### Calculated gap between filled and empty levels and maximum atomic spin moment for point defects in crystals that contain silicon

For 9 point defects in crystals that contain silicon we calculated gap between filled and empty levels and maximum atomic spin moment with HSE03, using the unnamed plane-wave code, and collected the results in the table. Before these calculations, the structures were relaxed with PBEsol.

| crystal | crystal structure | defect | gap between filled and empty levels (eV) | max. spin moment of an atom (μB) |
|---|---|---|---|---|
| MgZnSi2O6 | R3 | 12.5% V | 2.946 | 0.8 |
| Si3Ge3N8 | Cc | Ge vacancy (site 1 of 3), cell of 27 atoms | 1.492 | 0.5 |
| SiGeSn2O8 | Cmm2 | Nb-doped, cell of 48 atoms | 1.089 | 0.5 |
| YScSiO5 | C2 | middle pair of F dopants, cell of 32 atoms | 0.508 | 0.4 |
| SiGe3O8 | C2 | In-doped, cell of 48 atoms | 0.315 | 0.3 |
| TiSiO4 | P2 | Cl-doped, cell of 36 atoms | 0.893 | 0.3 |
| HfSiC2 | Cm | B-doped, cell of 32 atoms | 0.216 | 0.2 |
| Si2SnO6 | C2 | In-doped, cell of 36 atoms | 0.000 | 0.1 |
| TiSiC2 | R3m | In-doped, cell of 28 atoms | 0.000 | 0.1 |

The gap between filled and empty levels and the maximum atomic spin moment tend to rise together: a larger gap between filled and empty levels usually comes with a larger maximum atomic spin moment. The tendency does not hold for Cl-doped TiSiO4 and YScSiO5 (middle pair of F dopants). The gap between filled and empty levels of Cl-doped TiSiO4 is larger, at 0.893 eV against 0.508 eV, but its maximum atomic spin moment is smaller: 0.3 μB against 0.4 μB.